## Work function, surface energy and band gap computed for films that contain aluminium

The following table gives calculated values of work function, surface energy and band gap for 8 films that contain aluminium. All calculations used PBE and were run in ABINIT 10.8.3.

```json
[
  {"crystal": "AlIn(101)", "crystal structure": "P4/mmm", "film": "10.3 Å", "work function (eV)": 3.842, "surface energy (J/m²)": 0.395, "band gap (eV)": 0.0},
  {"crystal": "AlAu(010)", "crystal structure": "P2_1/m", "film": "3.5 Å", "work function (eV)": 4.181, "surface energy (J/m²)": 0.875, "band gap (eV)": 0.0},
  {"crystal": "Al2Cu(0001)", "crystal structure": "CdI2 type", "film": "6.2 Å", "work function (eV)": 4.359, "surface energy (J/m²)": 1.138, "band gap (eV)": 0.0},
  {"crystal": "AlAg(10-11)", "crystal structure": "R-3m", "film": "10.2 Å", "work function (eV)": 4.005, "surface energy (J/m²)": 0.789, "band gap (eV)": 0.0},
  {"crystal": "AlGa(100)", "crystal structure": "Aem2", "film": "13.7 Å", "work function (eV)": 4.152, "surface energy (J/m²)": 0.672, "band gap (eV)": 0.0},
  {"crystal": "Al2Pt(110)", "crystal structure": "antifluorite", "film": "10.5 Å", "work function (eV)": 4.477, "surface energy (J/m²)": 1.327, "band gap (eV)": 0.0},
  {"crystal": "MgAl4(10-11)", "crystal structure": "R-3m", "film": "10.1 Å", "work function (eV)": 3.923, "surface energy (J/m²)": 0.825, "band gap (eV)": 0.0},
  {"crystal": "ScAl2P3(11-20)", "crystal structure": "P-6m2", "film": "7.3 Å", "work function (eV)": 4.787, "surface energy (J/m²)": 0.863, "band gap (eV)": 0.0}
]
```

In general, the larger the work function, the higher the surface energy, although the trend is not strict. Compare AlGa(100) and MgAl4(10-11): the work function is 4.152 eV for AlGa(100) and 3.923 eV for MgAl4(10-11), so AlGa(100) has the larger work function. Its surface energy, however, is lower: 0.672 J/m² against 0.825 J/m². The surface energy ranges from 0.395 J/m² for AlIn(101) to 1.327 J/m² for Al2Pt(110).